# Point defects in crystals that contain sodium: defect formation energy and maximum shift of a host atom

Here we collect 8 point defects in crystals that contain sodium. For each, the defect formation energy and maximum shift of a host atom were calculated with PET-MAD-S 1.6, using UPET.

| crystal | crystal structure | defect | defect formation energy (eV) | max. shift of a host atom (Å) |
|---|---|---|---|---|
| NaCuAs | P6_3/mmc | As vacancy, cell of 23 atoms | 1.94 | 0.299 |
| Na4CaCS | P-6m2 | Ca vacancy, cell of 27 atoms | 1.11 | 0.673 |
| NaBiH6 | R-3 | Bi-on-Na antisite, −1.5% biaxial strain in the (0001) plane, cell of 32 atoms | 0.99 | 0.167 |
| NaSn2 | C2/m | Na interstitial, cell of 25 atoms | 0.39 | 0.748 |
| NaPd3O4 | Pm-3n | Na-on-Pd antisite, cell of 32 atoms | −0.21 | 0.124 |
| NaAu2 | cubic Laves | Na-on-Au antisite, cell of 24 atoms | −0.23 | 0.083 |
| Na2Ag2BrCl3 | Pmm2 | Cl-on-Br antisite, +2.4% biaxial strain in the (001) plane, cell of 32 atoms | −0.31 | 0.092 |
| NaMg4Sc | F-43m | Sc-on-Na antisite, cell of 24 atoms | −0.85 | 0.075 |

The highest defect formation energy in the table belongs to the As vacancy in NaCuAs (1.94 eV). The lowest defect formation energy belongs to the Sc-on-Na antisite in NaMg4Sc (−0.85 eV). Crystals with a larger maximum shift of a host atom mostly have a higher defect formation energy as well, although this is a tendency rather than a strict rule. Not every pair follows this. Although the Na interstitial in NaSn2 has a larger maximum shift of a host atom than the As vacancy in NaCuAs (0.748 Å against 0.299 Å), its defect formation energy is lower (0.39 eV against 1.94 eV). Here the defects carry no charge, and any atom added or removed is exchanged with its pure element.